Table of band gaps for crystals of space group Amm2

Calculations with PBEsol+D3 in GPAW 26.7.0 gave the band gaps of 7 crystals of space group Amm2 shown in the table. Structure relaxation was carried out with PBEsol prior to the calculations reported here. Mean atomic mass is derived from the formula, not from the calculations.

```
crystal     mean atomic mass (u)  band gap (eV)
In4As3P                       89           0.00
In3BAs4                       82           0.00
BSb3As4                       84           0.00
Al3BAs4                       49           0.44
Zn3HgSe2S2                    77           0.75
Ga4As3P                       67           0.76
Al4As3P                       45           1.21
```

A larger band gap mostly goes with a lower mean atomic mass. Zn3HgSe2S2 departs from the tendency relative to Al3BAs4: band gap 0.75 eV against 0.44 eV, mean atomic mass 77 u against 49 u. Its mean atomic mass is thus higher although its band gap is larger. For the 3 entries that contain boron, the mean band gap is 0.15 eV. It is 0.68 eV for all other entries. For Al4As3P 1.21 eV, Ga4As3P 0.76 eV, In4As3P 0.00 eV, where only one element changes down its group, each step lowers band gap.